## Calculated transverse speed of sound, volume per atom, band gap and Young's modulus of crystals of four elements

Table contents: transverse speed of sound, volume per atom, band gap and Young's modulus of 19 crystals of four elements, from PBEsol calculations performed with the unnamed code.

| crystal | structure | transverse speed of sound (km/s) | volume per atom (Å³) | band gap (eV) | Young's modulus (GPa) |
|---|---|---|---|---|---|
| CoNi2IrSi8 | R-3m | 3.3 | 13.4 | 0.00 | 172.63 |
| Th2SbIO2 | P4mm | 2.4 | 21.4 | 0.00 | 132.78 |
| Al5CuRuW | P4/mmm | 3.7 | 14.0 | 0.00 | 250.49 |
| TiAlMoC | P6_3mc | 4.7 | 13.2 | 0.00 | 311.30 |
| V3Al2WC2 | P3m1 | 4.4 | 12.1 | 0.00 | 336.67 |
| HfTi2NbN4 | P4/mmm | 4.6 | 10.2 | 0.00 | 455.42 |
| NbW2CN2 | Cm | 4.3 | 10.3 | 0.00 | 616.46 |
| Cu2AgAsSe4 | I-42m | 1.8 | 22.2 | 0.00 | 54.51 |
| Rb4CdAsP | R3m | 1.5 | 40.4 | 0.58 | 18.11 |
| CaGaInTe4 | I-4 | 1.4 | 32.0 | 0.66 | 27.69 |
| Zn2Cd2Te3Se | C2 | 1.8 | 29.3 | 0.77 | 50.41 |
| ZnCdSi2As4 | I-4 | 2.8 | 22.5 | 0.83 | 96.05 |
| Ti2GeSnO8 | Immm | 4.4 | 10.6 | 1.54 | 271.11 |
| ScAl2InN4 | P3m1 | 3.8 | 12.6 | 1.56 | 168.11 |
| Mg8TeSeS6 | Pm | 2.5 | 24.1 | 1.95 | 43.84 |
| LiGaSnS4 | I-4 | 2.1 | 22.8 | 2.23 | 39.05 |
| YAlIn2O6 | R3 | 3.4 | 11.8 | 2.54 | 189.59 |
| Ba3Zr2TiO9 | P-3m1 | 4.0 | 13.9 | 2.56 | 254.38 |
| Lu2ScAlO6 | P-6m2 | 3.4 | 12.1 | 2.88 | 208.07 |

Crystals with a higher transverse speed of sound tend to have a higher Young's modulus. Compared with NbW2CN2, TiAlMoC has a higher transverse speed of sound (4.7 km/s against 4.3 km/s), while its Young's modulus is lower (311.30 GPa against 616.46 GPa). The tendency is also broken by ScAl2InN4 relative to Lu2ScAlO6: transverse speed of sound of 3.8 km/s against 3.4 km/s, but Young's modulus of 168.11 GPa against 208.07 GPa, so the Young's modulus of ScAl2InN4 is lower despite its higher transverse speed of sound.